**Calculated elastic constant C44 and Fermi velocity for crystals that contain indium**

For 10 crystals that contain indium, the elastic constant C44 and Fermi velocity were calculated with PBE using GPAW, and the results are collected below. Unlike the other columns, the mean atomic mass is not computed but simply read off from the formula.

```json
[
  {"crystal": "Li3In", "structure": "Fm-3m", "C44 (GPa)": 27.1, "mean atomic mass (u)": 33.9, "mean Fermi velocity (×10⁵ m/s)": 8.4},
  {"crystal": "Li2AlIn", "structure": "Heusler", "C44 (GPa)": 47.7, "mean atomic mass (u)": 38.9, "mean Fermi velocity (×10⁵ m/s)": 11.4},
  {"crystal": "LiIn", "structure": "CsCl type", "C44 (GPa)": 35.7, "mean atomic mass (u)": 60.9, "mean Fermi velocity (×10⁵ m/s)": 12.2},
  {"crystal": "GaInS2", "structure": "P4/mmm", "C44 (GPa)": 23.1, "mean atomic mass (u)": 62.2, "mean Fermi velocity (×10⁵ m/s)": 7.7},
  {"crystal": "InBSbP", "structure": "P3m1", "C44 (GPa)": 33.4, "mean atomic mass (u)": 69.6, "mean Fermi velocity (×10⁵ m/s)": 7.2},
  {"crystal": "InS", "structure": "rock salt", "C44 (GPa)": 18.3, "mean atomic mass (u)": 73.4, "mean Fermi velocity (×10⁵ m/s)": 7.5},
  {"crystal": "LiIn2Rh", "structure": "Heusler", "C44 (GPa)": 62.8, "mean atomic mass (u)": 84.9, "mean Fermi velocity (×10⁵ m/s)": 8.8},
  {"crystal": "Na2InTl", "structure": "F-43m", "C44 (GPa)": 15.4, "mean atomic mass (u)": 91.3, "mean Fermi velocity (×10⁵ m/s)": 7.1},
  {"crystal": "Sr2LaIn", "structure": "Heusler", "C44 (GPa)": 18.9, "mean atomic mass (u)": 107.2, "mean Fermi velocity (×10⁵ m/s)": 2.3},
  {"crystal": "In2Pt", "structure": "antifluorite", "C44 (GPa)": 29.1, "mean atomic mass (u)": 141.6, "mean Fermi velocity (×10⁵ m/s)": 11.0}
]
```

A higher elastic constant C44 tends to come with a higher Fermi velocity in this table. InBSbP does not fit this tendency. Its elastic constant C44 is higher than that of Li3In (33.4 GPa against 27.1 GPa), yet its Fermi velocity is lower (7.2 ×10⁵ m/s against 8.4 ×10⁵ m/s).

LiIn2Rh has the highest elastic constant C44 in the table, at 62.8 GPa, and Na2InTl the lowest, at 15.4 GPa. On average, the elastic constant C44 comes to 43.3 GPa for the 4 crystals that contain lithium and to 23.0 GPa for the remaining ones.